**Crystals of space group P3m1, calculated formation energy and volume per atom**

For 13 crystals of space group P3m1, the formation energy and volume per atom were calculated at the optB86b-vdW level in VASP. The results are tabulated below.

```
crystal     formation energy (eV/atom)  volume per atom (Å³)
Al2PN                            -0.79                 15.11
TaAlCN                           -0.59                 12.57
Ti3Al2W3C4                       -0.55                 12.19
Hf3Al2W3C4                       -0.52                 13.41
In4TeSeS2                        -0.47                 29.48
AlWCN                            -0.33                 11.89
In6SbAs3P2                       -0.13                 28.98
InAgAuPd                         -0.10                 17.97
VSiC2                            -0.06                 10.89
Si2GeC                            0.17                 14.82
Nb2Cu3Ag                          0.22                 15.06
Si5Ge2SnC4                        0.36                 14.53
Ge2SnPb5C4                        1.02                 22.25
```

The data showed no consistent trend between the volume per atom and the formation energy. It was not determined here whether each crystal could actually be produced. Some existed only as calculated structures.